Calculations with PBEsol in VASP gave the band gap and formation energy of 7 crystals that contain oxygen, which are listed in the table. Mean atomic masses were taken from the formulas, not from the calculations.

```
crystal                 band gap (eV)  formation energy (eV/atom)  mean atomic mass (u)
Pd4SeO3 (I-42m)                  0.00                      −0.349                    69
Nb4Ag2O11 (C2/m)                 1.58                      −2.244                    45
Ta2AlRuPb4O12 (I4/mmm)           0.00                      −2.001                    76
Cd2MoSiO7 (Cm)                   2.28                      −1.944                    42
Li2FeCoO4 (R-3m)                 0.00                      −1.621                    24
ReW3O12 (I4mm)                   0.00                      −2.057                    58
LiNbVO4 (P4_322)                 0.00                      −2.364                    31
```

The formation energy and the mean atomic mass showed no clear relation in this table. Of all entries, Pd4SeO3 had the highest formation energy, at −0.349 eV/atom, and LiNbVO4 the lowest, at −2.364 eV/atom.